### A table of lattice parameter b, density and lattice parameter c for crystals of space group Pmn2_1 that contain arsenic

This table covers 8 crystals of space group Pmn2_1 that contain arsenic. The lattice parameter b, density and lattice parameter c shown for each were computed with PBE, and the runs were done in Quantum ESPRESSO.

```
crystal,b (Å),density (g/cm³),c (Å)
ScAlAsP,7.760,3.21,5.753
GaAlAs2,8.127,4.33,5.731
Cu3AsS4,6.478,4.37,6.188
Ga2AsN,6.438,5.59,5.883
In2AsN,7.054,6.09,6.365
TiAlPdAs,5.828,6.21,6.551
FeSbAs,5.568,7.87,6.275
MnCoAs2,5.383,7.87,5.976
```

In this table, GaAlAs2 has the largest lattice parameter b, at 8.127 Å, and MnCoAs2 the smallest, at 5.383 Å. Crystals with a larger lattice parameter b mostly have a lower density, though the trend is not strict. The trend does not hold for GaAlAs2 and ScAlAsP. With 8.127 Å against 7.760 Å, GaAlAs2 has the larger lattice parameter b, and still its density, at 4.33 g/cm³, is higher than that of ScAlAsP, at 3.21 g/cm³. Averaged over the 3 crystals that contain aluminium, the lattice parameter b is 7.238 Å. For the rest of the table it is 6.184 Å.